Density of states near the Fermi level and maximum atomic spin moment for point defects in crystals that contain tungsten

This table lists density of states near the Fermi level and maximum atomic spin moment for 20 point defects in crystals that contain tungsten. All values were calculated with PBEsol in VASP.

```
crystal   crystal structure                                            defect  DOS within 0.4 eV of the Fermi level (states/eV per atom)  max. spin moment of an atom (μB)
W4Mo                   Fmmm                        Mn-doped, cell of 35 atoms                                                      0.563                               1.9
UWB4                   Cmmm                 U-on-W antisite, cell of 24 atoms                                                      0.811                               0.3
HfTi2WO8               Cmm2         O vacancy (site 3 of 4), cell of 23 atoms                                                      0.336                               0.0
VWN2                  P-6m2                                          16.7% Co                                                      0.433                               1.0
V3WO8                  Pmm2                                           6.25% N                                                      0.420                               1.3
W7Mo                  P-4m2                                          7.14% Mn                                                      0.577                               1.3
TaCoW2                F-43m                      Ta vacancy, cell of 31 atoms                                                      0.861                               1.2
Ba2FeWO6              Fm-3m                        Ga-doped, cell of 40 atoms                                                      0.200                               3.6
Nb2VWO8                Cmm2         O vacancy (site 1 of 4), cell of 23 atoms                                                      0.453                               1.7
NbV2WO8                Cmm2  Nb-on-V antisite (site 2 of 2), cell of 24 atoms                                                      0.408                               1.7
W2B                  I4/mcm                                          6.25% Mn                                                      0.546                               1.5
Ir3W               P6_3/mmc                        Cr-doped, cell of 24 atoms                                                      0.616                               1.3
WMo2                   C2/m                        Mn-doped, cell of 36 atoms                                                      0.621                               2.0
Cr3WO8                 Cmmm                 Li interstitial, cell of 25 atoms                                                      0.297                               2.6
CrW2MoN4                 Cm         W vacancy (site 2 of 2), cell of 23 atoms                                                      0.443                               1.4
Ba2CoWO6              Fm-3m                                           8.33% N                                                      0.369                               2.7
HfWN2                 P-6m2                        Cr-doped, cell of 36 atoms                                                      0.240                               0.7
Ti3Al8W                Amm2                        Mn-doped, cell of 36 atoms                                                      0.535                               2.7
WSi2                 I4/mmm                                            10% Fe                                                      0.407                               2.5
ReW                    Cmmm                                          12.5% Mn                                                      0.843                               2.4
```

Knowing the maximum atomic spin moment of a crystal here says little about its density of states near the Fermi level. The maximum atomic spin moment ranges from 0.0 μB for the O vacancy in HfTi2WO8 to 3.6 μB for Ga-doped Ba2FeWO6.